The table below lists the volume per atom and transverse speed of sound of 8 crystals of space group R-3m. I calculated all values with PBEsol in VASP 6.6.1.

| crystal | volume per atom (Å³) | transverse speed of sound (km/s) |
|---|---|---|
| RbN3 | 23.1 | 1.303 |
| PbCN2 | 17.0 | 1.757 |
| RbYTe2 | 36.0 | 1.891 |
| Mg6Sb3As | 27.3 | 2.604 |
| Na2HCl | 18.3 | 2.735 |
| AlSbN2 | 11.6 | 3.217 |
| YZrN2 | 12.9 | 4.851 |
| SiGe5N8 | 9.7 | 5.388 |

Among these crystals, the transverse speed of sound of SiGe5N8 is highest, at 5.388 km/s, while that of RbN3 is lowest, at 1.303 km/s. Crystals with a larger volume per atom mostly have a lower transverse speed of sound. Not every pair follows this. For RbYTe2 the volume per atom is 36.0 Å³ and for RbN3 it is 23.1 Å³, so RbYTe2 has the larger volume per atom, yet the transverse speed of sound of RbYTe2, 1.891 km/s, is higher than that of RbN3, 1.303 km/s.